The table below lists the maximum gap near the Fermi level, change in volume per atom and distance to the site's neighbours of 6 point defects in crystals that contain tellurium, all calculated with PBE+D3 in CP2K 2026.2.

```
crystal,crystal structure,defect,max. gap near the Fermi level (eV),change in volume (%),mean distance to neighbours (Å)
CdTe,zinc blende,"As-doped, cell of 32 atoms",0.6,-1.5,2.5969
ZnTe,zinc blende,"Bi-doped, cell of 32 atoms",0.9,0.4,2.6671
Sb2Te2S,P1,"Bi-doped, cell of 30 atoms",0.3,1.1,2.8403
ZnSnTe2,R3m,"In-doped, cell of 28 atoms",0.4,1.2,2.8457
Sb2Te3,R-3m,12.5% Mg,0.3,-2.2,3.0235
Cs2TeCl6,Fm-3m,"Tl-doped, cell of 36 atoms",2.6,-1.5,3.7175
```

In-doped ZnSnTe2 shows the largest change in volume per atom in this set, 1.2 %, and Sb2Te3 with 12.5% Mg the smallest, −2.2 %. In this table the distance to the site's neighbours and the change in volume per atom show no clear relation to each other.